**Computed lattice parameter a and net spin moment per atom: crystals of space group Fd-3m**

This table holds calculated lattice parameter a and net spin moment per atom of 10 crystals of space group Fd-3m. Method: PBEsol, program: Quantum ESPRESSO 7.5. Mean atomic masses come from the formulas, not from the calculations.

| crystal | a (Å) | net moment per atom (μB) | mean atomic mass (u) |
|---|---|---|---|
| CoNi | 6.921 | 1.1 | 58.8 |
| Co | 6.412 | 1.7 | 58.9 |
| TiCrN2 | 8.289 | 0.5 | 32.0 |
| Ni3O4 | 8.017 | 0.0 | 34.3 |
| Ru3O4 | 8.537 | 0.1 | 52.5 |
| Rh3O4 | 8.617 | 0.0 | 53.2 |
| FeNi | 7.025 | 1.6 | 57.3 |
| MnO2 | 8.011 | 1.0 | 29.0 |
| VO2 | 8.017 | 0.0 | 27.6 |
| Y2Mn2O7 | 9.856 | 0.5 | 36.3 |

The lattice parameter a barely separates MnO2 from VO2 (8.011 Å, 8.017 Å). The net spin moment per atom does: 1.0 μB for MnO2, 0.0 μB for VO2. The lattice parameter a and the net spin moment per atom tend to move in opposite directions: a larger lattice parameter a mostly comes with a smaller net spin moment per atom. The trend fails for Y2Mn2O7 against Ni3O4. Lattice parameter a: 9.856 Å and 8.017 Å. Net spin moment per atom: 0.5 μB and 0.0 μB. So Y2Mn2O7 has the larger lattice parameter a, yet its net spin moment per atom is larger. Ru3O4 is also an exception. Its lattice parameter a is larger than that of VO2 (8.537 Å against 8.017 Å), yet its net spin moment per atom is larger (0.1 μB against 0.0 μB). Averaged over the 6 crystals that contain oxygen, the net spin moment per atom is 0.3 μB. The remaining crystals average 1.2 μB.